For each of 13 point defects in crystals that contain silicon, the table gives defect formation energy and density of states near the Fermi level. These are PBE results obtained with VASP 6.6.1.

```
crystal     crystal structure                                                                   defect  defect formation energy (eV)  DOS within 0.4 eV of the Fermi level (states/eV per atom)
YTiSi                  P4/nmm                                             Si vacancy, cell of 23 atoms                          3.22                                                       1.07
Ni3W2Si              P6_3/mmc                                              W vacancy, cell of 35 atoms                          2.80                                                       0.94
V2CoNiSi2               P-4m2                                      Si-on-Ni antisite, cell of 24 atoms                          2.21                                                       0.77
Ti2SiGe                  C2/m                                             Ti vacancy, cell of 31 atoms                          1.76                                                       0.64
Sc4Ir7Si6               Im-3m                               Ir vacancy (6-fold site), cell of 33 atoms                          5.33                                                       0.48
Ta10Si3Ge3               Fmm2               Ta vacancy (next to 2 Ge, 3 Si and 6 Ta), cell of 31 atoms                          2.60                                                       0.37
Ca3LaSi8                P-4m2                                         O interstitial, cell of 25 atoms                         −3.14                                                       0.29
Co2NiSi6                 Immm                                      Si-on-Co antisite, cell of 36 atoms                          3.16                                                       0.26
TaSiAs                 P4/nmm                                         H interstitial, cell of 25 atoms                          1.31                                                       0.26
CoNi4Si10                Immm                     Si vacancy (next to 1 Co and 3 Ni), cell of 29 atoms                          1.24                                                       0.25
ZrCuSi2                P4/nmm  B interstitial, −1% biaxial strain in the (001) plane, cell of 33 atoms                          0.59                                                       0.25
Co3NiSi8                 Cmmm                                         B interstitial, cell of 25 atoms                          2.63                                                       0.21
W2MoSi6                  Fmmm                                         C interstitial, cell of 28 atoms                          4.36                                                       0.18
```

In this table, density of states near the Fermi level does not follow defect formation energy in any clear way. Similar defect formation energy, different density of states near the Fermi level: the Si vacancy in YTiSi (3.22 eV, 1.07 states/eV per atom) and the Si-on-Co antisite in Co2NiSi6 (3.16 eV, 0.26 states/eV per atom). Of the crystals listed, the Si vacancy in YTiSi has the highest density of states near the Fermi level and the C interstitial in W2MoSi6 the lowest. Neutral defects only. The reference for exchanged atoms is the pure elements.